# Films with (110) faces and their calculated electron affinity and ionisation energy

Below are calculated values of the electron affinity and ionisation energy for 12 films with (110) faces, obtained with r2SCAN in GPAW. The geometries used here come from earlier relaxations with PBEsol.

\begin{tabular}{lrrrr}
\hline
crystal & crystal structure & film & electron affinity (eV) & ionisation energy (eV) \\
\hline
AgGaS2(110) & I-42d & 10.0 Å & 4.1 & 6.175 \\
AlN(110) & zinc blende & 9.3 Å & 2.7 & 5.903 \\
AlP(110) & zinc blende & 5.8 Å & 5.2 & 5.791 \\
CsCl(110) & CsCl type & 5.7 Å & 0.5 & 5.745 \\
ZnTe(110) & zinc blende & 17.2 Å & 3.2 & 5.363 \\
GaAs(110) & zinc blende & 18.1 Å & 4.0 & 5.173 \\
CsI(110) & CsCl type & 12.7 Å & 1.0 & 5.173 \\
InCuSe2(110) & I-42d & 10.2 Å & 4.3 & 5.136 \\
Ga2BiSb(110) & – & 9 Å, Sb at the surface & 4.1 & 4.606 \\
Ge(110) & Ia-3 & 9.8 Å, H-capped & 4.3 & 4.399 \\
NbP(110) & I4\_1md & 8.2 Å & 3.9 & 3.947 \\
TiC(110) & zinc blende & 6.7 Å & 3.3 & 3.853 \\
\hline
\end{tabular}

AlP(110) stands out with the largest electron affinity, 5.2 eV, whereas the smallest value, 0.5 eV, is found for CsCl(110). No consistent trend links the ionisation energy to the electron affinity in these data. Although the ionisation energy is almost identical for AlP(110) (5.791 eV) and CsCl(110) (5.745 eV), the electron affinity is 5.2 eV for the former and 0.5 eV for the latter.